Using w2dynamics 1.1.5 on the bands of Quantum ESPRESSO 7.5 at the PBEsol+DMFT level, I obtained the Sommerfeld coefficient and maximum lasting d-shell moment of 13 crystals that contain molybdenum, as listed below. All structures were first relaxed with r2SCAN, and I used them as they were. DMFT describes the paramagnet at 600 K. The mean atomic mass is not a result of my calculations. It follows directly from the formula.

\begin{tabular}{lrrrr}
\hline
crystal & structure & Sommerfeld coefficient γ (mJ/(K²·mol of atoms)) & mean atomic mass (u) & max. lasting moment of a d shell (μB) \\
\hline
GaMoO4 & Cmmm & 1.12 & 38 & 0.219 \\
Zr2Mo2C3N & R-3m & 0.94 & 53 & 0.181 \\
MoSiC2 & R3m & 0.96 & 37 & 0.168 \\
Mo2AsN & Pmm2 & 1.74 & 70 & 0.165 \\
ZrMo2CN2 & Imm2 & 1.15 & 54 & 0.162 \\
TiMo3CN3 & P3m1 & 1.23 & 49 & 0.160 \\
TaMoSi2Ge2 & Amm2 & 0.69 & 80 & 0.105 \\
Al5Mo & R-3c & 0.68 & 38 & 0.097 \\
AlMo & Cmmm & 1.47 & 61 & 0.088 \\
Mo3AsP2 & P-62c & 1.22 & 71 & 0.081 \\
ReMoB2 & I-4m2 & 1.02 & 76 & 0.051 \\
ZrTaMoSi6 & P2 & 0.80 & 60 & 0.016 \\
Mo3Si & Pm-3n & 1.23 & 79 & 0.000 \\
\hline
\end{tabular}

I find the largest Sommerfeld coefficient for Mo2AsN (1.74 mJ/(K²·mol of atoms)) and the smallest for Al5Mo (0.68 mJ/(K²·mol of atoms)). Knowing the Sommerfeld coefficient of a crystal in this table tells me little about its mean atomic mass. Some of these crystals exist only on paper, and calculations like mine do not show which of them can be made.